All entries are calculated values: the lattice parameter a, formation energy and band gap of 11 crystals of space group F-43m that contain oxygen, computed with r2SCAN using the unnamed code.

| crystal | a (Å) | formation energy (eV/atom) | band gap (eV) |
|---|---|---|---|
| BaNaZrBiO6 | 8.32 | -2.4009 | 1.980 |
| BaCaScTaO6 | 8.13 | -3.4225 | 3.679 |
| SrZrSnPbO6 | 8.22 | -2.5773 | 3.773 |
| Cu8Se3O | 9.94 | 0.0212 | 1.446 |
| BaSrZrSnO6 | 8.27 | -3.0361 | 5.040 |
| SrLaAgTeO6 | 8.29 | -1.9773 | 0.732 |
| Cu8SeO3 | 8.99 | -0.2451 | 0.972 |
| Na4WMoO8 | 9.08 | -2.2889 | 4.960 |
| KSrLaTeO6 | 8.43 | -2.1818 | 2.961 |
| BaCaInRuO6 | 8.11 | -2.1246 | 1.080 |
| TiNi4GeO8 | 8.27 | -1.8012 | 2.067 |

With 5.040 eV, BaSrZrSnO6 has the largest band gap of all entries, whereas the band gap of SrLaAgTeO6, 0.732 eV, is the smallest. A higher formation energy is, for most entries, accompanied by a smaller band gap. This does not apply to every pair. Cu8Se3O has a higher formation energy than SrLaAgTeO6 (0.0212 eV/atom and -1.9773 eV/atom) and nevertheless a larger band gap (1.446 eV and 0.732 eV). The mean band gap is 3.598 eV for the 3 crystals that contain zirconium and 2.237 eV for all other crystals in the table.